Calculations with r2SCAN, carried out in GPAW, provide the defect formation energy and gap between filled and empty levels of the 15 point defects in crystals that contain carbon listed in the table below.

| crystal | crystal structure | defect | defect formation energy (eV) | gap between filled and empty levels (eV) |
|---|---|---|---|---|
| Si8Ge7C | C2 | Si-on-Ge antisite (site 2 of 4), cell of 32 atoms | 0.0 | 0.568 |
| SiCO4 | P2_1 | O vacancy (site 2 of 4), cell of 23 atoms | 4.6 | 6.257 |
| SiSnC2 | P-4m2 | Si vacancy, cell of 31 atoms | 7.3 | 0.000 |
| SiGe2C3 | Cm | C vacancy (site 1 of 3), cell of 35 atoms | 2.0 | 0.000 |
| ZnCO3 | R-3c | O interstitial, cell of 41 atoms | 3.1 | 4.166 |
| SnC | P3m1 | Sn interstitial, cell of 31 atoms | 6.7 | 0.441 |
| Si7SnC8 | Cm | C vacancy (site 5 of 8), cell of 31 atoms | 4.8 | 0.233 |
| LiC | Immm | Li vacancy, cell of 31 atoms | 4.5 | 0.000 |
| HfSiC2 | R3m | Si-on-Hf antisite, cell of 28 atoms | 0.3 | 1.621 |
| Si5C3 | P-43m | C vacancy, cell of 31 atoms | -0.3 | 0.247 |
| SiC | wurtzite | C vacancy, −0.75% biaxial strain in the (0001) plane, cell of 47 atoms | 4.7 | 0.000 |
| C | P6_3/mmc | C vacancy, cell of 71 atoms | 6.4 | 0.000 |
| TiSiC2 | P3m1 | C-on-Si antisite (site 2 of 2), cell of 32 atoms | 5.0 | 1.083 |
| Si2PbC3 | P3m1 | Si vacancy (site 1 of 4), cell of 35 atoms | 2.9 | 0.000 |
| Si5Ge2C | I-4 | Ge-on-C antisite, cell of 32 atoms | 0.8 | 0.213 |

No clear connection between the defect formation energy and the gap between filled and empty levels can be discerned in these data.